# Density and mean nearest-neighbour distance for crystals of space group Immm that contain nitrogen

SevenNet calculations with SevenNet-l3i5 gave the density and mean nearest-neighbour distance of the 12 crystals of space group Immm that contain nitrogen tabulated below.

<table>
<tr><th>crystal</th><th>density (g/cm³)</th><th>mean nearest-neighbour distance (Å)</th></tr>
<tr><td>ZrHf3N2</td><td>11.50</td><td>2.24</td></tr>
<tr><td>Ti2WN3</td><td>9.04</td><td>2.12</td></tr>
<tr><td>YIn2N3</td><td>7.31</td><td>2.34</td></tr>
<tr><td>Ti2MoN3</td><td>6.60</td><td>2.12</td></tr>
<tr><td>Ti2NbCN2</td><td>6.16</td><td>2.16</td></tr>
<tr><td>ZrTi2V2N5</td><td>6.15</td><td>2.09</td></tr>
<tr><td>ZrTi4N5</td><td>5.76</td><td>2.13</td></tr>
<tr><td>Sc2InN3</td><td>5.65</td><td>2.27</td></tr>
<tr><td>Ti2CrN3</td><td>5.62</td><td>2.08</td></tr>
<tr><td>Al2GaN3</td><td>5.18</td><td>2.03</td></tr>
<tr><td>ScAl2N3</td><td>4.09</td><td>2.05</td></tr>
<tr><td>Al2BN3</td><td>3.99</td><td>1.88</td></tr>
</table>

Where the density is higher, the mean nearest-neighbour distance is mostly larger as well. The tendency fails for Ti2WN3 compared with Sc2InN3: density 9.04 g/cm³ against 5.65 g/cm³, yet mean nearest-neighbour distance 2.12 Å against 2.27 Å, so its mean nearest-neighbour distance is smaller despite its higher density. Of these crystals, YIn2N3 has the largest mean nearest-neighbour distance, at 2.34 Å, and Al2BN3 the smallest mean nearest-neighbour distance, at 1.88 Å.